For 17 crystals that contain yttrium, the formation energy and mean nearest-neighbour distance were calculated with PBE using CP2K, and the results are collected in the table below. The mean atomic mass listed here requires no calculation beyond averaging the atomic masses in the formula.

| crystal | structure | mean atomic mass (u) | formation energy (eV/atom) | mean nearest-neighbour distance (Å) |
|---|---|---|---|---|
| YScN2 | C2 | 40 | -1.830 | 2.30 |
| YGaO3 | R-3c | 41 | -2.615 | 2.04 |
| Y4P2O3 | P-6m2 | 52 | -2.443 | 2.43 |
| YScN2 | I4_1/amd | 40 | -1.832 | 2.29 |
| Y2Sc3N5 | I4/mmm | 38 | -1.858 | 2.25 |
| La2LuYO6 | Pm | 64 | -3.391 | 2.28 |
| YAlIr | Imma | 103 | -0.839 | 2.79 |
| K2LaYTe4 | C2/m | 102 | -1.473 | 3.25 |
| Y2Te2Se | P-6m2 | 102 | -1.385 | 2.95 |
| LaYSc2O6 | P4/mmm | 41 | -3.195 | 2.18 |
| YAl3 | P6_3/mmc | 42 | -0.449 | 2.84 |
| YAl2GaO6 | R32 | 31 | -2.717 | 1.92 |
| YAlO3 | R32 | 33 | -3.075 | 2.03 |
| Y2PdPtBi2 | R3m | 150 | -0.975 | 2.91 |
| LiY3Se2S3 | P-62m | 59 | -1.538 | 2.51 |
| Y3TaO7 | Cmme | 51 | -3.200 | 2.14 |
| Y3NbO7 | Cmcm | 43 | -3.325 | 2.10 |

Crystals with a higher formation energy tend, on the whole, to have a larger mean nearest-neighbour distance as well. YGaO3 and La2LuYO6 illustrate an exception: the formation energy of YGaO3 (-2.615 eV/atom) is higher than that of La2LuYO6 (-3.391 eV/atom), but the mean nearest-neighbour distance of YGaO3 (2.04 Å) is smaller than that of La2LuYO6 (2.28 Å).

YAlIr and K2LaYTe4 also run against the tendency, in that the higher formation energy belongs to YAlIr (-0.839 eV/atom, against -1.473 eV/atom for K2LaYTe4), while the mean nearest-neighbour distance of YAlIr, 2.79 Å, is smaller than the 3.25 Å found for K2LaYTe4. In terms of mean nearest-neighbour distance, K2LaYTe4 (3.25 Å) and YAl2GaO6 (1.92 Å) mark the two ends of the range.